Below you will find 14 crystals that contain carbon. Their formation energy and mean nearest-neighbour distance were calculated with PBE, and Quantum ESPRESSO 7.5 was the program used. Keep in mind that the mean atomic mass needs no calculation of this kind, since the formula already fixes it.

\begin{tabular}{lrrr}
\hline
crystal & formation energy (eV/atom) & mean atomic mass (u) & mean nearest-neighbour distance (Å) \\
\hline
Ge2Pb3C (I-4m2) & 0.77 & 129.81 & 2.59 \\
Ge2Pb5C3 (Imm2) & 1.04 & 121.73 & 2.41 \\
HfTa3C4 (Pm-3m) & -0.76 & 96.17 & 2.26 \\
ZrHf3CN3 (R3m) & -1.56 & 85.09 & 2.27 \\
SnGeSiC (R3m) & 0.37 & 57.86 & 2.11 \\
Nb2SiC (P4/mmm) & -0.01 & 56.48 & 2.42 \\
Ca3NbAs2C (P-6m2) & -0.37 & 53.57 & 2.65 \\
ZrC (rock salt) & -0.93 & 51.62 & 2.35 \\
Nb3VC2N2 (P-6m2) & -0.71 & 47.71 & 2.09 \\
NbAlC2 (P-6) & 0.41 & 35.98 & 2.08 \\
TiMo2Si2C5 (R3m) & 0.07 & 35.60 & 1.95 \\
Ti3C2 (R3m) & -0.77 & 33.52 & 2.10 \\
Si2GeC5 (Cm) & 0.27 & 23.61 & 1.75 \\
SiGeC2O8 (P1) & -1.47 & 21.06 & 1.47 \\
\hline
\end{tabular}

As a general pattern, the mean nearest-neighbour distance tends to be larger where the mean atomic mass is higher. Some crystals may not follow it. Not every pair follows it. Compare HfTa3C4 and Ca3NbAs2C: the mean atomic mass of HfTa3C4 is 96.17 u, that of Ca3NbAs2C is 53.57 u, but for the mean nearest-neighbour distance we find 2.26 Å for HfTa3C4 and 2.65 Å for Ca3NbAs2C, so the mean nearest-neighbour distance of HfTa3C4 is smaller. The largest mean nearest-neighbour distance belongs to Ca3NbAs2C, at 2.65 Å. At the other end sits SiGeC2O8, whose mean nearest-neighbour distance of 1.47 Å is the smallest in the table.